**Crystals that contain magnesium: formation energies**

We begin with a table of 12 crystals that contain magnesium and their formation energies. The values come from calculations with PBEsol, carried out in Quantum ESPRESSO. Unlike the other columns, the mean atomic mass does not come from the calculations but from the formula of each crystal.

| crystal | structure | mean atomic mass (u) | formation energy (eV/atom) |
|---|---|---|---|
| Mg4CdO5 | Cm | 28.96 | -2.309 |
| Mg3Zn2CdO6 | Cm | 34.34 | -1.987 |
| Mg4Ta2O9 | P-3 | 40.21 | -2.713 |
| MgZnCdO3 | P3m1 | 41.68 | -1.672 |
| MgZn2HgO4 | Ima2 | 52.46 | -1.402 |
| Mg3Sb2As2P2 | Cmm2 | 58.69 | -0.093 |
| SrMg2In | P4/mmm | 62.76 | -0.106 |
| Mg2AgRh | Heusler | 64.85 | -0.343 |
| SrMg2Pb | P4/mmm | 85.86 | -0.117 |
| MgSb2 | I4/mmm | 89.27 | -0.046 |
| MgHgSe2 | P-4m2 | 95.71 | -0.688 |
| Mg2In2HgBi | Pm | 114.64 | -0.102 |

The formation energy ranges from -2.713 eV/atom for Mg4Ta2O9 to -0.046 eV/atom for MgSb2. There is a tendency in the table for the formation energy to be higher where the mean atomic mass is higher. MgHgSe2 and Mg3Sb2As2P2 are one example that goes against this tendency. MgHgSe2 has the higher mean atomic mass (95.71 u against 58.69 u), but its formation energy is lower: -0.688 eV/atom against -0.093 eV/atom. If we take the 5 crystals that contain oxygen, their mean formation energy is -2.017 eV/atom. For the remaining crystals it is -0.214 eV/atom.